Computed minimum optical phonon frequency, transverse speed of sound and shear modulus across crystals that contain indium

Below are 11 crystals that contain indium with their minimum optical phonon frequency, transverse speed of sound and shear modulus, each calculated in the unnamed plane-wave code using PBEsol.

| crystal | min. optical phonon at Γ (cm⁻¹) | transverse speed of sound (km/s) | shear modulus (GPa) |
|---|---|---|---|
| ScInO3 (R3c) | 139.26 | 3.53 | 71 |
| InCuO2 (R-3m) | 125.19 | 2.41 | 37 |
| Be2InCuS4 (I-42m) | 108.95 | 3.23 | 41 |
| Sc4InN5 (R-3m) | 99.99 | 5.13 | 140 |
| In2Ni3Sn (P6/mmm) | 85.40 | 2.53 | 55 |
| InAg5 (R32) | 67.46 | 1.67 | 29 |
| In7Au4Sb (P-43m) | 50.40 | 1.35 | 18 |
| GaIn3Se4 (Cmmm) | 49.16 | 1.68 | 18 |
| Ga3InSb2As2 (P3m1) | 35.55 | 2.35 | 31 |
| GaIn2Bi3 (Imm2) | 25.17 | 1.48 | 16 |
| GaIn5SbAs5 (P3m1) | 24.48 | 2.14 | 25 |

- The minimum optical phonon frequency is highest for ScInO3, at 139.26 cm⁻¹, and lowest for GaIn5SbAs5, at 24.48 cm⁻¹.
- Across the table, shear moduli and minimum optical phonon frequencies mostly rise together.
- Compare Sc4InN5 with InCuO2: the shear modulus of Sc4InN5 is higher at 140 GPa (against 37 GPa), but its minimum optical phonon frequency of 99.99 cm⁻¹ is lower than the 125.19 cm⁻¹ of InCuO2.
- A further exception involves Ga3InSb2As2 and In7Au4Sb. Of the two, Ga3InSb2As2 has the higher shear modulus (31 GPa versus 18 GPa) and yet the lower minimum optical phonon frequency (35.55 cm⁻¹ versus 50.40 cm⁻¹).
- The mean minimum optical phonon frequency is 33.59 cm⁻¹ for the 4 crystals that contain gallium and 96.66 cm⁻¹ for all others.